**Calculated volume per atom and density of elemental crystals**

I ran PBE calculations in the unnamed code for 15 elemental crystals, and the table gives the resulting volume per atom and density. It is usual for PBE to overestimate volumes slightly, with correspondingly low densities.

| crystal | structure | volume per atom (Å³) | density (g/cm³) |
|---|---|---|---|
| Cs | P1 | 117.2 | 1.88 |
| Rb | C2/c | 92.8 | 1.53 |
| Te | P4_132 | 35.6 | 5.95 |
| S | P1 | 32.7 | 1.63 |
| Y | R-3m | 32.4 | 4.55 |
| In | P-6m2 | 28.1 | 6.79 |
| S | Pmmm | 25.1 | 2.12 |
| Ge | C2/c | 24.1 | 5.01 |
| Si | I-4m2 | 22.9 | 2.04 |
| Si | R32 | 22.1 | 2.11 |
| Ag | fcc | 17.9 | 10.03 |
| W | I4/mmm | 16.5 | 18.51 |
| Re | I4_1/amd | 16.5 | 18.76 |
| Zn | Cmcm | 15.2 | 7.14 |
| Cr | R-3m | 11.9 | 7.24 |

Of the crystals listed, Cs has the largest volume per atom, at 117.2 Å³, while Cr has the smallest, at 11.9 Å³. As a rule, though not without exceptions, a higher density goes together with a smaller volume per atom in this table. This does not hold for Te and Si (I-4m2). Although the density of Te is higher (5.95 g/cm³ compared with 2.04 g/cm³), its volume per atom is larger (35.6 Å³ compared with 22.9 Å³). The higher density of Te follows entirely from the masses involved. Its mean atomic mass is 127.60 u, against 28.09 u for Si (I-4m2), and this more than compensates for the larger volume per atom, density being mean atomic mass divided by volume per atom.